Here we look at 6 crystals of space group Fd-3m. For each one, the table gives the transverse speed of sound, minimum optical phonon frequency, entropy at 298 K and volume per atom, calculated with r2SCAN using VASP.

| crystal | transverse speed of sound (km/s) | min. optical phonon at Γ (cm⁻¹) | entropy at 298 K (J/(K·mol of atoms)) | volume per atom (Å³) |
|---|---|---|---|---|
| TiS2 | 3.29 | 31.23 | 26 | 19.7 |
| HfS2 | 2.39 | 52.47 | 30 | 23.0 |
| ZrS2 | 2.89 | 59.72 | 28 | 23.8 |
| Nb | 2.43 | 125.33 | 34 | 18.7 |
| TaW | 2.08 | 164.51 | 35 | 16.8 |
| NbW | 2.31 | 171.43 | 32 | 16.8 |

As a general tendency, the entropy at 298 K is lower where the transverse speed of sound is higher. Here is one case that does not fit: the transverse speed of sound is 2.43 km/s for Nb and 2.39 km/s for HfS2, while the entropy at 298 K is 34 J/(K·mol of atoms) for Nb and 30 J/(K·mol of atoms) for HfS2, so Nb has the higher entropy at 298 K of the two. The crystals that contain sulfur, 3 in all, have a mean transverse speed of sound of 2.86 km/s, while the other crystals have a mean of 2.27 km/s. The transverse speed of sound runs from 2.08 km/s for TaW up to 3.29 km/s for TiS2. In the series TiS2 3.29 km/s, ZrS2 2.89 km/s, HfS2 2.39 km/s, one element moves down its group step by step, and the transverse speed of sound decreases with each step.